# Crystals that contain oxygen: density and volume per atom

Using the chgnet package at the CHGNet 0.3.0 level, we calculated the density and volume per atom of 9 crystals that contain oxygen. The values are listed below. Note the mean atomic mass column: it comes straight from the formula rather than from the calculations.

| crystal | density (g/cm³) | mean atomic mass (u) | volume per atom (Å³) |
|---|---|---|---|
| AlPO4 (P3_221) | 2.4 | 20 | 13.93 |
| Si3GeO8 (C2/m) | 4.7 | 24 | 8.45 |
| MgZn2CdO4 (Amm2) | 4.9 | 41 | 14.09 |
| MgZnCd2O4 (Cmc2_1) | 5.4 | 47 | 14.52 |
| Ni4SiGeO8 (F-43m) | 5.5 | 33 | 9.97 |
| Hf2TiVO8 (P2) | 6.3 | 49 | 12.89 |
| TiIrO4 (I-4m2) | 7.0 | 51 | 12.04 |
| W3O8 (Cmmm) | 8.4 | 62 | 12.18 |
| AlHgO2 (R-3m) | 9.1 | 65 | 11.80 |

- On the whole, the density is higher where the mean atomic mass is higher.
- MgZn2CdO4 and Ni4SiGeO8 go against this tendency. The mean atomic mass is higher for MgZn2CdO4 (41 u) than for Ni4SiGeO8 (33 u), whereas the density of MgZn2CdO4, 4.9 g/cm³, is lower than that of Ni4SiGeO8, 5.5 g/cm³.
- Although the atoms of MgZn2CdO4 are heavier, it is the less dense of the two because they take up more room: a volume per atom of 14.09 Å³ against 9.97 Å³ for Ni4SiGeO8. Since density is the mean atomic mass divided by the volume per atom, this accounts for the difference.
- AlHgO2 has the highest density in the table, at 9.1 g/cm³, whereas the lowest density belongs to AlPO4, at 2.4 g/cm³.